In this exercise we look at 7 crystals that contain gold. Their minimum direct gaps were calculated with PBEsol+D3(BJ), using GPAW 26.7.0, and are listed in the table. Structures were not relaxed with the method used here but earlier, with PBE+D3(BJ). Unlike the other columns, the mean atomic mass is not calculated but taken from the formula.

```
crystal	mean atomic mass (u)	minimum direct gap (eV)
InAuCl4 (C2/m)	75.6	0.8
AuBiCl4 (Cmmm)	91.3	0.9
AlAuBr2Cl2 (Cm)	75.8	1.3
AuI (P4_2/ncm)	161.9	1.6
AuBr (I4_1/amd)	138.4	1.6
Au2BrCl (I4_1md)	127.3	1.7
Au2IBr (I4_1md)	150.2	2.2
```

At the top of the range of minimum direct gap is Au2IBr with 2.2 eV. At the bottom is InAuCl4 with 0.8 eV. A higher mean atomic mass mostly goes with a larger minimum direct gap in this table.

The tendency does not hold for AuI and Au2BrCl: AuI has the higher mean atomic mass, 161.9 u against 127.3 u, but a smaller minimum direct gap, 1.6 eV against 1.7 eV. Averaged over the 4 crystals that contain chlorine, the minimum direct gap is 1.2 eV, compared with 1.8 eV for the rest.